## Work function and net spin moment per atom across films with (10-10) faces

What follows are the calculated work function and net spin moment per atom of 10 films with (10-10) faces. The method was PBEsol, and the program was Quantum ESPRESSO.

```
crystal         crystal structure                   film  work function (eV)  net moment per atom (μB)
FePd(10-10)             NiAs type                  7.0 Å                5.02                       1.6
MnFeTe2(10-10)              P-3m1                  3.5 Å                4.57                       1.5
MnZnSe2(10-10)              P-3m1                  9.8 Å                5.00                       1.2
VSe(10-10)              NiAs type                 15.8 Å                4.58                       1.0
MnPdTe2(10-10)              P-3m1                 10.7 Å                4.82                       0.9
MnNiTe2(10-10)              P-3m1                 10.4 Å                4.65                       0.8
CoCu(10-10)                 P-3m1                  8.6 Å                4.87                       0.8
Be2Fe(10-10)             P6_3/mmc                 10.8 Å                4.86                       0.6
NiPd(10-10)                 P-3m1                  6.9 Å                5.19                       0.5
Ta3V2N5(10-10)                  –  8 Å, V at the surface                3.87                       0.2
```

- The work function spans a range from 3.87 eV for Ta3V2N5(10-10) to 5.19 eV for NiPd(10-10).
- Knowing the work function of a crystal here says little about its net spin moment per atom.
- Among the crystals, 3 contain palladium. Their mean work function is 5.01 eV, compared with 4.63 eV for the others.